Table of Fermi velocity and maximum atomic spin moment for crystals with the zinc-blende structure

For 14 crystals with the zinc-blende structure, Fermi velocity and maximum atomic spin moment were computed using PBE in VASP 6.6.1, and the results are collected below.

```
crystal  mean Fermi velocity (×10⁵ m/s)  max. spin moment of an atom (μB)
CrP                                 4.0                               2.4
MnSi                                4.8                               2.8
ErS                                 0.5                               2.3
FeGe                                2.2                               2.1
NdO                                 0.2                               3.3
VN                                  2.5                               0.8
FeS                                 4.2                               0.5
MoP                                 2.6                               0.9
GdO                                 1.9                               6.8
NiO                                 2.3                               1.5
FeSi                                2.0                               1.3
VSi                                 1.9                               0.6
TiS                                 2.5                               0.6
CrSe                                4.2                               3.7
```

Of all entries, MnSi has the highest Fermi velocity (4.8 ×10⁵ m/s) and NdO the lowest (0.2 ×10⁵ m/s). The maximum atomic spin moment and the Fermi velocity do not follow each other in any clear way here. The 3 crystals that contain oxygen have a mean Fermi velocity of 1.5 ×10⁵ m/s. The others average 2.9 ×10⁵ m/s.